A comparison of ionisation energy and band gap across single layers

The table below lists the ionisation energy and band gap of 7 single layers, as calculated with r2SCAN in VASP. Prior to these calculations, all structures were relaxed with PBE.

| crystal | ionisation energy (eV) | band gap (eV) |
|---|---|---|
| CoSBr | 6.1 | 0.200 |
| ScSbTe3 | 5.4 | 0.613 |
| Y2Ge2S5 | 6.9 | 1.265 |
| Bi4TeS5 | 6.5 | 1.325 |
| GeP | 5.9 | 1.907 |
| CrHg2O4 | 7.9 | 2.049 |
| IO3 | 8.5 | 2.355 |

A higher ionisation energy is, for the most part, accompanied by a larger band gap. Y2Ge2S5 departs from this tendency. Its ionisation energy is higher than that of GeP (6.9 eV against 5.9 eV), yet its band gap is smaller (1.265 eV against 1.907 eV).